The table below gives minimum direct gaps for 9 crystals that contain arsenic, calculated with PBE using Quantum ESPRESSO. The crystal structures were relaxed beforehand with a different method, r2SCAN. No calculation went into the mean atomic mass. It is derived from the formula of each crystal.

| crystal | structure | minimum direct gap (eV) | mean atomic mass (u) |
|---|---|---|---|
| AlIn2As3 | Imm2 | 0.31 | 80.23 |
| ZnGeAs2 | I-42d | 0.18 | 71.96 |
| SiGeAs2O | P2_1 | 1.20 | 53.31 |
| Al2BAs3 | P3m1 | 0.25 | 48.26 |
| Si3As3N | P6_3/m | 1.22 | 46.15 |
| Li7TaAs4 | C2/c | 1.80 | 44.10 |
| CsAsF6 | R-3 | 5.78 | 40.23 |
| Li7VAs4 | C2/c | 1.04 | 33.27 |
| KAsF6 | R-3 | 5.59 | 28.50 |

The minimum direct gap and the mean atomic mass mostly move in opposite directions: a larger minimum direct gap usually comes with a lower mean atomic mass. Compare Si3As3N with Li7VAs4. Although Si3As3N has the larger minimum direct gap (1.22 eV, against 1.04 eV), its mean atomic mass of 46.15 u is higher than the 33.27 u of Li7VAs4.